The table lists the change in volume per atom and distance to the site's neighbours of 11 point defects in crystals that contain mercury, calculated with PET-OMat-S in UPET.

```
crystal     crystal structure                      defect  change in volume (%)  mean distance to neighbours (Å)
CaHfCu7Hg3                 Pm                    7.14% Ag                   2.0                           2.7936
MgHgTeSe                  R3m                      25% In                   1.3                           2.8213
In2HgTe4                  I-4                      25% Zr                   1.2                           2.7884
HgZnTe2                  P3m1                    11.1% Ga                   0.7                           2.7376
Hg5Te4S                   R3m                      25% Cl                   0.2                           2.8967
MgZn2HgSe4               Pmm2   S-doped, cell of 32 atoms                  -0.9                           2.5000
ZnHgS2                 P6_3mc  Au-doped, cell of 32 atoms                  -1.0                           2.4763
Hg2Pt                  P4/mmm  Ni-doped, cell of 24 atoms                  -1.4                           2.8157
Zn3HgSeS3                P3m1  Ga-doped, cell of 32 atoms                  -1.6                           2.4317
Ti4HgPbC2               P-6m2  Ga-doped, cell of 32 atoms                  -1.8                           3.0688
ZnHgSn2Sb4                I-4  Fe-doped, cell of 32 atoms                  -2.4                           2.5883
```

The change in volume per atom ranges from -2.4 % for Fe-doped ZnHgSn2Sb4 to 2.0 % for CaHfCu7Hg3 with 7.14% Ag. Sorting by the distance to the site's neighbours leaves the change in volume per atom without any clear pattern. MgHgTeSe with 25% In and Ni-doped Hg2Pt have nearly the same distance to the site's neighbours (2.8213 Å and 2.8157 Å) but clearly different changes in volume per atom (1.3 % and -1.4 %).